Results for crystals of space group Aem2 that contain selenium: lattice parameter a, lattice parameter b, band gap and density

For 9 crystals of space group Aem2 that contain selenium, lattice parameter a, lattice parameter b, band gap and density were calculated with PBE in VASP and are given in the table.

\begin{tabular}{lrrrr}
\hline
crystal & a (Å) & b (Å) & band gap (eV) & density (g/cm³) \\
\hline
Li3PSeS3 & 8.0490 & 8.02 & 2.41 & 2.3 \\
In2CdSe4 & 8.5011 & 8.48 & 0.74 & 5.1 \\
Zn4TeSe2S & 8.1821 & 8.17 & 1.11 & 5.0 \\
In2CdTe2Se2 & 8.6982 & 8.99 & 0.65 & 5.3 \\
GaInCu2Se4 & 8.1642 & 8.19 & 0.00 & 5.4 \\
Mg2ZnHgTe3Se & 8.9995 & 9.01 & 0.85 & 5.1 \\
In2CuAgSe4 & 8.4842 & 8.50 & 0.00 & 5.4 \\
Cu2ZnSnSe4 & 8.2135 & 8.19 & 0.00 & 5.4 \\
ZnAl2Se4 & 7.9672 & 7.95 & 1.81 & 4.1 \\
\hline
\end{tabular}

The largest lattice parameter a was found for Mg2ZnHgTe3Se, at 8.9995 Å. The smallest lattice parameter a was that of ZnAl2Se4, at 7.9672 Å. On the whole, a larger lattice parameter b went with a larger lattice parameter a in this table. The comparison of GaInCu2Se4 with Zn4TeSe2S ran the other way. With 8.19 Å against 8.17 Å, GaInCu2Se4 had the larger lattice parameter b, yet its lattice parameter a of 8.1642 Å was smaller than the 8.1821 Å of Zn4TeSe2S. Averaged over the 3 crystals that contain tellurium, the lattice parameter a was 8.6266 Å. For the rest it was 8.2299 Å. The band gaps from PBE are likely to be smaller than measured band gaps, as is usual for this method. The calculations did not settle whether all of these crystals can be made, and some have never been made.